# Elastic constant C44, Poisson's ratio, elastic constant C12 and volume per atom: calculated values for crystals that contain indium

This table gives calculated values of the elastic constant C44, Poisson's ratio, elastic constant C12 and volume per atom for 13 crystals that contain indium, obtained with PBEsol in VASP.

```
crystal       structure  C44 (GPa)  Poisson's ratio  C12 (GPa)  volume per atom (Å³)
KInSn      half-Heusler      11.90            0.262      12.56                  32.4
In2Cu         CdI2 type      22.97            0.379      52.36                  20.1
In2CdS4             I-4      24.19            0.273      23.63                  25.2
In2PN              P3m1      26.67            0.340      67.41                  20.1
InCd2CuS4         I-42m      30.96            0.358      59.52                  22.7
In2Cu      antifluorite      32.83            0.303      50.23                  20.5
In2Ir            P4/mmm      35.28            0.317      56.00                  20.0
Li2MgIn         Heusler      44.09            0.214      27.34                  18.2
LuInPd2         Heusler      59.06            0.357     112.34                  18.1
InAuPd2          P4/mmm      85.00            0.337     128.83                  16.2
GaIn2N3           I-4m2      93.24            0.310      62.54                  14.0
Cr6InSi            Pm-3     105.51            0.270     124.24                  12.3
YScIn2N4           P4mm     119.83            0.246      73.83                  12.7
```

No crystal in the table exceeds the volume per atom of KInSn, which is 32.4 Å³, and none falls below that of Cr6InSi, which is 12.3 Å³. Crystals with a larger volume per atom tend to have a lower elastic constant C44. The tendency does not hold for InCd2CuS4 and In2Cu (CdI2 type). The volume per atom of InCd2CuS4, 22.7 Å³, is larger than that of In2Cu (CdI2 type), 20.1 Å³, but its elastic constant C44, 30.96 GPa, is higher than the 22.97 GPa of In2Cu (CdI2 type). The mean volume per atom is 15.6 Å³ for the 3 crystals that contain nitrogen and 20.6 Å³ for all others.